The table lists 11 point defects in crystals that contain potassium with their maximum atomic spin moment and distance to the site's neighbours. Every value comes from my PBE calculations in Quantum ESPRESSO.

```
crystal      crystal structure                                          defect  max. spin moment of an atom (μB)  mean distance to neighbours (Å)
K2MnTe2                   Ibam                      Bi-doped, cell of 30 atoms                              4.24                             3.16
KNiF3         cubic perovskite                      Cu-doped, cell of 30 atoms                              1.53                             2.07
KMgF3         cubic perovskite                      Cu-doped, cell of 35 atoms                              0.76                             2.06
KNaGeF6                  F-43m                                         16.7% O                              0.76                             1.86
KAuF4                   I4/mcm                      Se-doped, cell of 24 atoms                              0.41                             2.36
KNaLi2Se2                 P4mm  12.5% P, +1% biaxial strain in the (001) plane                              0.40                             2.63
KLaTi2O6                  Amm2                       P-doped, cell of 30 atoms                              0.39                             2.43
K2TiF6                   P-3m1                      Ba-doped, cell of 27 atoms                              0.24                             2.88
KPd2O3                    R-3m                       N-doped, cell of 24 atoms                              0.21                             1.98
RbKAl2Ge2O8                 P3                                         12.5% H                              0.10                             1.97
K2CaC2O6                  R-3m                      Sr-doped, cell of 44 atoms                              0.03                             2.83
```

Distance to the site's neighbours and maximum atomic spin moment don't seem to be connected here in any obvious way. The spread in maximum atomic spin moment is set by Bi-doped K2MnTe2, at 4.24 μB, and Sr-doped K2CaC2O6, at 0.03 μB.